Calculated volume per atom, lattice parameter c and lattice parameter b across crystals of space group Pnma that contain iodine

The table below collects the calculated volume per atom, lattice parameter c and lattice parameter b of 7 crystals of space group Pnma that contain iodine, obtained with r2SCAN+rVV10 in VASP.

| crystal | volume per atom (Å³) | c (Å) | b (Å) |
|---|---|---|---|
| SnI2 | 39.856 | 10.199 | 4.46 |
| BiSeI | 33.143 | 10.691 | 4.23 |
| SnICl | 31.617 | 10.145 | 4.39 |
| BiSI | 31.000 | 10.385 | 4.17 |
| GeICl | 30.159 | 10.333 | 4.09 |
| SbSI | 30.137 | 10.245 | 4.09 |
| BiIO | 25.447 | 10.011 | 4.02 |

As a rule, the lattice parameter b tends to be larger where the volume per atom is larger. Against this tendency, BiSeI has a larger volume per atom than SnICl (33.143 Å³ against 31.617 Å³) but a smaller lattice parameter b (4.23 Å against 4.39 Å). At the top of the range in volume per atom stands SnI2 with 39.856 Å³, while BiIO, with 25.447 Å³, sits at the bottom.